Calculated mean nearest-neighbour distance and band gap for crystals that contain indium

Below are 8 crystals that contain indium. Their mean nearest-neighbour distance and band gap come from calculations with optB88-vdW, run in SIESTA. One column needs no calculation at all. The mean atomic mass comes straight from the chemical formula.

```
crystal            mean nearest-neighbour distance (Å)  mean atomic mass (u)  band gap (eV)
Ga3InSeS3 (P3m1)                                 2.471                    62          0.809
Al3InSb4 (P-43m)                                 2.732                    85          0.789
AlGaInP3 (P3m1)                                  2.433                    51          0.769
AlInSbP (Pmm2)                                   2.564                    74          0.165
GaIn2As3 (P3m1)                                  2.596                    87          0.000
Ga2In2SbAs3 (R3m)                                2.598                    89          0.000
InAg (R-3m)                                      3.017                   111          0.000
AlIn5Sb6 (P3m1)                                  2.835                   111          0.000
```

Most crystals with a higher mean atomic mass have a smaller band gap. This is a tendency, not a strict rule. Ga3InSeS3 and AlGaInP3 go against this tendency. Ga3InSeS3 has the higher mean atomic mass of the two (62 u and 51 u), but its band gap of 0.809 eV is larger than that of AlGaInP3, which is 0.769 eV.